# Minimum optical phonon frequency, mean nearest-neighbour distance and Poisson's ratio in crystals that contain tungsten

Using SevenNet and the SevenNet-l3i5 method, we computed the minimum optical phonon frequency, mean nearest-neighbour distance and Poisson's ratio for 9 crystals that contain tungsten, and the table gathers them in one place.

```
crystal	structure	min. optical phonon at Γ (cm⁻¹)	mean nearest-neighbour distance (Å)	Poisson's ratio
TiWO4	Pc	104.7	1.9671	0.31
SrMnWO6	P312	103.9	2.0018	0.31
WMoC	R3m	122.2	2.1235	0.36
VW2N3	R32	68.3	2.1540	0.34
HfWCN	P4/mmm	-269.3	2.1605	0.35
NbAlWC	P-6m2	48.3	2.3232	0.33
Co12W	Im-3	85.6	2.3890	0.43
AlW6Si	Pm-3	89.6	2.5538	0.36
TaGa6W	C2/m	50.8	2.6741	0.43
```

Crystals with a higher Poisson's ratio tend to have a larger mean nearest-neighbour distance as well. Compare WMoC and NbAlWC: the Poisson's ratio is higher for WMoC (0.36, against 0.33), while the mean nearest-neighbour distance is smaller (2.1235 Å, against 2.3232 Å).

Phonon frequencies are normally positive. When the table shows a negative one, it stands for an imaginary frequency, a sign that the crystal is not stable as built here.